Computed distance to the site's neighbours and substitution energy for point defects in crystals that contain silicon

We calculated the distance to the site's neighbours and substitution energy of 6 point defects in crystals that contain silicon with SevenNet-0 in SevenNet 0.13.0. The table collects the results.

\begin{tabular}{lrrrr}
\hline
crystal & crystal structure & defect & mean distance to neighbours (Å) & substitution energy (eV) \\
\hline
ZnCdSi2P4 & I-4 & Hg-doped, cell of 40 atoms & 2.57 & 0.524 \\
ZnSiP2 & R3m & Ge-doped, cell of 28 atoms & 2.43 & 0.790 \\
SiC & P3m1 & B-doped, cell of 40 atoms & 2.00 & 1.604 \\
Si3Ge3N8 & P-6 & Al-doped, cell of 28 atoms & 1.85 & -1.526 \\
Si2N2O & Cmc2\_1 & F-doped, cell of 30 atoms & 1.84 & 1.698 \\
Si3N4 & Fd-3m & B-doped, cell of 28 atoms & 1.73 & 2.616 \\
\hline
\end{tabular}

Hg-doped ZnCdSi2P4 has the largest distance to the site's neighbours in the table (2.57 Å), and B-doped Si3N4 has the smallest distance to the site's neighbours (1.73 Å). Where the substitution energy is higher, the distance to the site's neighbours is mostly smaller. Against this tendency, Ge-doped ZnSiP2 has a higher substitution energy than Al-doped Si3Ge3N8 (0.790 eV and -1.526 eV) and still a larger distance to the site's neighbours (2.43 Å and 1.85 Å).

All defects are neutral. Their energies are given for exchange of atoms with the pure elements.